Computed density, band gap, mean nearest-neighbour distance and density of states near the Fermi level of crystals that contain fluorine

Here you find 14 crystals that contain fluorine. For each of them, the density, band gap, mean nearest-neighbour distance and density of states near the Fermi level were calculated with r2SCAN in the unnamed code, and the table shows the results.

| crystal | structure | density (g/cm³) | band gap (eV) | mean nearest-neighbour distance (Å) | DOS within 0.2 eV of the Fermi level (states/eV per atom) |
|---|---|---|---|---|---|
| LiNbF3 | P6_3/mmc | 2.967 | 0.0 | 1.8661 | 1.29 |
| CaNiF3 | cubic perovskite | 3.863 | 0.0 | 2.1986 | 0.51 |
| KCoF3 | cubic perovskite | 3.908 | 0.0 | 2.1866 | 0.93 |
| Ti3C2F | P-4m2 | 4.473 | 0.0 | 2.1883 | 0.75 |
| YHF | half-Heusler | 4.613 | 0.0 | 2.3350 | 0.39 |
| Rb2AgPdF6 | I4/mmm | 5.049 | 0.0 | 2.2709 | 0.36 |
| CsAgF3 | I4/mcm | 5.636 | 0.0 | 2.3184 | 0.23 |
| ZrF2 | I4/mmm | 5.636 | 0.0 | 2.3233 | 0.66 |
| Ag2F3 | R-3c | 5.961 | 0.0 | 2.2792 | 1.09 |
| SrHgF3 | R3c | 6.099 | 0.0 | 2.4352 | 0.37 |
| MnPbPF | P4/nmm | 7.170 | 0.0 | 2.4471 | 0.44 |
| CaHgBiF | P4/nmm | 8.399 | 0.0 | 2.7301 | 0.14 |
| Ag2F | CdI2 type | 8.769 | 0.0 | 2.4646 | 0.11 |
| HgPbF3 | R3c | 8.858 | 0.0 | 2.4070 | 0.55 |

As a tendency, a crystal with a larger mean nearest-neighbour distance also has a higher density. One exception is YHF, whose mean nearest-neighbour distance of 2.3350 Å is larger than the 2.2792 Å of Ag2F3, whilst its density, 4.613 g/cm³, is lower than 5.961 g/cm³. SrHgF3 and Ag2F have nearly the same mean nearest-neighbour distance (2.4352 Å and 2.4646 Å), but their density differs clearly: 6.099 g/cm³ against 8.769 g/cm³.